**Calculated mean nearest-neighbour distance and net spin moment per atom of films with (110) faces**

Each of the 15 films with (110) faces in the table was calculated with PBEsol using GPAW, and the columns give their mean nearest-neighbour distance and net spin moment per atom.

| crystal | crystal structure | film | mean nearest-neighbour distance (Å) | net moment per atom (μB) |
|---|---|---|---|---|
| Cs2NaFeF6(110) | Fm-3m | 6.1 Å | 2.16 | 0.500 |
| FeCo(110) | CsCl type | 4.0 Å | 2.35 | 2.267 |
| AlCoCu(110) | half-Heusler | 7.7 Å | 2.35 | 0.484 |
| AlFeCoNi(110) | P4mm | 4.1 Å | 2.35 | 1.054 |
| Fe3Si(110) | Fm-3m | 7.9 Å | 2.39 | 1.436 |
| Ni(110) | fcc | 11.0 Å | 2.40 | 0.655 |
| Fe(110) | bcc | 9.8 Å | 2.42 | 2.238 |
| NiCu(110) | P4/mmm | 7.0 Å | 2.43 | 0.288 |
| Al2CoCu(110) | P4/mmm | 6.1 Å | 2.46 | 0.060 |
| Fe2CoRh(110) | Heusler | 6.1 Å | 2.46 | 2.153 |
| FeRh(110) | CsCl type | 4.2 Å | 2.50 | 2.138 |
| In2Fe3Rh5(110) | – | 10 Å, In at the surface | 2.55 | 1.294 |
| MnRh2Sn(110) | Heusler | 4.4 Å | 2.60 | 1.099 |
| TiMnGa2(110) | Pmmm | 8.8 Å | 2.61 | 0.529 |
| Mn2AuIr(110) | P4/mmm | 5.9 Å | 2.63 | 2.030 |

Between the net spin moment per atom and the mean nearest-neighbour distance there is no clear relation in this table. The mean net spin moment per atom is 0.277 μB for the 3 crystals that contain copper and 1.449 μB for all other crystals in the table.